The table below lists the lattice parameter b and volume per atom of 7 crystals of space group Pm that contain carbon, calculated with PBE in CP2K. A slight overestimate of the volume is usual for PBE, and the densities are correspondingly slightly underestimated.

| crystal | b (Å) | volume per atom (Å³) |
|---|---|---|
| Ti4Nb2C3N3 | 3.067 | 10.3 |
| HfTa2W3C6 | 3.135 | 10.9 |
| Si5C3 | 3.182 | 12.8 |
| Hf4Nb2C3N3 | 3.220 | 11.8 |
| Si3SnPbC3 | 3.251 | 16.4 |
| Zr4Nb2C3N3 | 3.256 | 12.2 |
| Si2GeC | 3.443 | 15.2 |

The data suggest that the lattice parameter b is generally larger in crystals whose volume per atom is larger. An exception is Si5C3: its volume per atom (12.8 Å³) is larger than that of Hf4Nb2C3N3 (11.8 Å³), yet its lattice parameter b (3.182 Å) is smaller than that of Hf4Nb2C3N3 (3.220 Å).